### A table of density and elastic constant C33 for crystals of space group P4mm

This table gathers density and elastic constant C33 for 15 crystals of space group P4mm. All of them came from MACE-MPA-0 calculations run in MACE.

| crystal | density (g/cm³) | C33 (GPa) |
|---|---|---|
| NaTi2BiO6 | 5.2 | 34 |
| LiLaAu4Ge4 | 9.5 | 92 |
| LiLaCu4Ge4 | 6.4 | 104 |
| InAu9SnSb | 15.1 | 107 |
| NaLiFe2As2 | 5.1 | 117 |
| Hf2ZnPt | 14.1 | 162 |
| Co3Au3Ru2 | 13.8 | 203 |
| IrRuSiGe | 12.0 | 233 |
| Mn3Co3Ni4 | 8.3 | 265 |
| Al2CuRh | 6.6 | 265 |
| TiFeNiPt | 10.8 | 276 |
| MnFeNi3Pt3 | 13.5 | 279 |
| Al2CuPt | 8.9 | 303 |
| ZrFeBC | 6.5 | 331 |
| MoSiGe | 7.5 | 332 |

In this table, the density and the elastic constant C33 showed no clear relation to each other. Averaged over the 3 crystals that contain lithium, the elastic constant C33 came to 104 GPa. For the others it was 232 GPa.